For 16 crystals of three elements, the mean nearest-neighbour distance, formation energy and density were calculated with Quantum ESPRESSO at the PBE level. The results are given in the table.

| crystal | structure | mean nearest-neighbour distance (Å) | formation energy (eV/atom) | density (g/cm³) |
|---|---|---|---|---|
| CuBiO3 | R-3c | 1.96 | -0.702 | 7.780 |
| ZnGa2Pt | P-3m1 | 2.59 | -0.328 | 9.135 |
| ZnGe2O5 | Cmcm | 1.88 | -1.482 | 5.404 |
| YAl4N5 | Immm | 2.04 | -1.088 | 4.469 |
| SrSnO3 | I4/mcm | 2.19 | -2.151 | 6.144 |
| CuSeS | Pca2_1 | 2.28 | -0.076 | 5.378 |
| Ta3IrO8 | P2/m | 2.00 | -2.186 | 10.071 |
| Al2Cu3Rh3 | R-3m | 2.53 | -0.273 | 8.444 |
| Al2TeO6 | Cmmm | 1.89 | -1.991 | 5.065 |
| Sc5PtSb3 | P6_3/mcm | 2.88 | -0.924 | 6.658 |
| Ag3PSe3 | R3c | 2.43 | -0.064 | 5.705 |
| TiNbSi2 | P4/mmm | 2.56 | -0.345 | 4.876 |
| NaScSe2 | I4_1/amd | 2.71 | -1.501 | 4.087 |
| WMoSi4 | Pmmn | 2.61 | -0.416 | 7.963 |
| Zn2InN | Cmcm | 2.27 | 0.212 | 6.399 |
| Al2Ga3Sb5 | I-4m2 | 2.69 | -0.163 | 4.829 |

The density ranges from 4.087 g/cm³ for NaScSe2 to 10.071 g/cm³ for Ta3IrO8. From the values obtained, no clear connection between the mean nearest-neighbour distance and the density is found. The mean nearest-neighbour distance of Al2Cu3Rh3, 2.53 Å, is close to that of TiNbSi2, 2.56 Å. The density, however, is 8.444 g/cm³ for Al2Cu3Rh3 and 4.876 g/cm³ for TiNbSi2.